We calculated the bulk modulus, volume per atom, elastic constant C11 and Debye temperature of 12 crystals that contain gallium with MACE-MPA-0+D3(BJ) in MACE. The results are collected in the table below.

```
crystal             bulk modulus (GPa)  volume per atom (Å³)  C11 (GPa)  elastic Debye temperature (K)
ScGaO3 (R32)                    185.33                 10.78        316                            600
Ga2InCuO4 (P-6m2)               143.80                 12.13        242                            445
Al2GaIn4P7 (R3m)                 81.63                 23.40        136                            342
AlGaIn2Se6 (P-6m2)               68.05                 24.36         89                            195
GaAlAs2 (P-4m2)                  80.83                 22.85        139                            331
LiGaSe2 (I-42d)                  41.28                 22.82         56                            248
AlGaIn2S6 (P-6m2)                91.43                 20.59        130                            338
Li4GaIn3Se8 (R3m)                37.32                 24.92         64                            200
Ga5BN6 (R3)                     176.44                 10.23        350                            629
Li4Ga3InSe8 (R3m)                37.28                 23.52         62                            209
GaAlP2 (P-4m2)                   93.02                 20.22        161                            440
Ga2GeS (I-42d)                   64.70                 22.01         96                            270
```

The table shows a tendency for the Debye temperature to decrease as the volume per atom increases. Some crystals do not fit this tendency. The tendency does not hold for Al2GaIn4P7 and Ga2GeS. For Al2GaIn4P7, the volume per atom is 23.40 Å³ and the Debye temperature is 342 K. For Ga2GeS, they are 22.01 Å³ and 270 K. So Al2GaIn4P7 has the larger volume per atom but the higher Debye temperature. The volume per atom is largest for Li4GaIn3Se8, at 24.92 Å³, and smallest for Ga5BN6, at 10.23 Å³. Averaged over the 4 crystals that contain selenium, the volume per atom is 23.91 Å³. Averaged over the rest, it is 17.78 Å³.